## A table of mean nearest-neighbour distance, refractive index, effective electron mass and minimum optical phonon frequency for crystals that contain tin

Below are the mean nearest-neighbour distance, refractive index, effective electron mass and minimum optical phonon frequency of 6 crystals that contain tin. None of these numbers comes from experiment. They were all calculated in Quantum ESPRESSO at the PBE+D3(BJ) level.

\begin{tabular}{lrrrr}
\hline
crystal & mean nearest-neighbour distance (Å) & long-wavelength refractive index & electron mass (mₑ) & min. optical phonon at Γ (cm⁻¹) \\
\hline
SnPbCl6 (R3) & 2.5239 & 1.89 & 1.43 & 37.9 \\
SnPbBr6 (R3) & 2.6980 & 2.15 & 1.26 & 28.4 \\
CdSnBr6 (R3) & 2.6679 & 2.09 & 0.56 & 42.6 \\
SnS2 (CdI2 type) & 2.5842 & 2.86 & 0.38 & 200.6 \\
Sn2I3Br (P3m1) & 3.1241 & 2.56 & 0.38 & 17.6 \\
SnO (Pmn2\_1) & 2.1583 & 2.72 & 0.31 & 96.1 \\
\hline
\end{tabular}

In this set, SnPbCl6 has the largest effective electron mass: 1.43 mₑ. SnO lies at the other end, with 0.31 mₑ. The effective electron mass and the refractive index tend to move in opposite directions in this table. A crystal with a larger effective electron mass will most often have a lower refractive index. A few may break the pattern. Not every pair follows the trend. For SnPbBr6 the effective electron mass is 1.26 mₑ and the refractive index is 2.15. For CdSnBr6 they are 0.56 mₑ and 2.09. So SnPbBr6 has the larger effective electron mass, but its refractive index is higher.